## Calculated maximum zone-centre phonon frequency without LO shift, Young's modulus, density of states near the Fermi level and Grüneisen parameter of crystals of two elements

Table 1 gives calculated values of maximum zone-centre phonon frequency without LO shift, Young's modulus, density of states near the Fermi level and Grüneisen parameter for 11 crystals of two elements. The calculations used LDA and were run in VASP 6.6.1.

| crystal | max. phonon at Γ, no LO shift (cm⁻¹) | Young's modulus (GPa) | DOS within 0.2 eV of the Fermi level (states/eV per atom) | Grüneisen parameter at 300 K |
|---|---|---|---|---|
| HfIr3 (Cu3Au type) | 181.95 | 446 | 0.7 | 2.24 |
| MgHg (CsCl type) | 170.49 | 43 | 0.3 | 2.23 |
| MgTl (CsCl type) | 152.21 | 17 | 0.4 | 2.08 |
| BePd (CsCl type) | 387.34 | 201 | 0.4 | 1.94 |
| NbB2 (P6/mmm) | 813.01 | 554 | 0.3 | 1.69 |
| VMo (CsCl type) | 305.02 | 222 | 0.6 | 1.67 |
| YAg (CsCl type) | 128.09 | 88 | 0.7 | 1.64 |
| AlB2 (P6/mmm) | 1007.91 | 354 | 0.1 | 1.64 |
| VCr (CsCl type) | 330.91 | 181 | 0.8 | 1.60 |
| ScP (rock salt) | 331.89 | 174 | 0.1 | 1.43 |
| HfB2 (P6/mmm) | 830.37 | 601 | 0.1 | 1.37 |

The Young's modulus ranges from 17 GPa for MgTl to 601 GPa for HfB2. In most cases, a higher Young's modulus goes with a higher maximum zone-centre phonon frequency without LO shift. The trend does not hold for HfIr3 relative to BePd. The Young's modulus is higher for HfIr3 (446 GPa) than for BePd (201 GPa). The maximum zone-centre phonon frequency without LO shift of HfIr3 (181.95 cm⁻¹) is nonetheless lower than that of BePd (387.34 cm⁻¹). A mean Young's modulus of 503 GPa is found for the 3 crystals that contain boron. The other crystals give a mean of 172 GPa.